# Computed density of states near the Fermi level and surface energy for films with (111) faces

The table brings together 14 films with (111) faces and their density of states near the Fermi level and surface energy, every figure the result of a calculation with PBEsol, run in SIESTA.

```
crystal     crystal structure    film  DOS within 0.2 eV of the Fermi level (states/eV per atom)  surface energy (J/m²)
Au(111)                   bcc  17.8 Å                                                      0.297                   1.65
Al3Cu(111)         Cu3Au type   6.7 Å                                                      0.394                   1.01
Al2Au(111)       antifluorite  17.3 Å                                                      0.416                   1.31
In2Au(111)       antifluorite  11.3 Å                                                      0.489                   0.76
Sn(111)                   fcc  13.9 Å                                                      0.505                   0.44
TiZn3(111)         Cu3Au type   4.5 Å                                                      0.770                   1.82
GaFe3(111)         Cu3Au type   8.3 Å                                                      0.928                   2.38
FePd3(111)         Cu3Au type   4.4 Å                                                      0.987                   1.88
CdPt3(111)         Cu3Au type   6.9 Å                                                      1.033                   1.75
Mo(111)                   bcc   6.3 Å                                                      1.043                   3.62
Fe3Ni(111)         Cu3Au type   6.0 Å                                                      1.128                   2.85
MnNi3(111)         Cu3Au type   4.0 Å                                                      1.181                   2.79
Co(111)                   fcc   6.0 Å                                                      1.272                   2.80
Ni(111)                   fcc   8.0 Å                                                      1.765                   2.72
```

As a loose trend, the density of states near the Fermi level is higher in those crystals whose surface energy is higher. One pair that breaks the pattern is Au(111) and Sn(111). Although Au(111) has a higher surface energy (1.65 J/m², compared with 0.44 J/m² for Sn(111)), its density of states near the Fermi level is lower (0.297 states/eV per atom, compared with 0.505 states/eV per atom). Those 3 crystals that contain nickel come out at 2.79 J/m² for the mean surface energy, and the remaining crystals at 1.77 J/m². The surface energy spans the range from 0.44 J/m² for Sn(111) to 3.62 J/m² for Mo(111).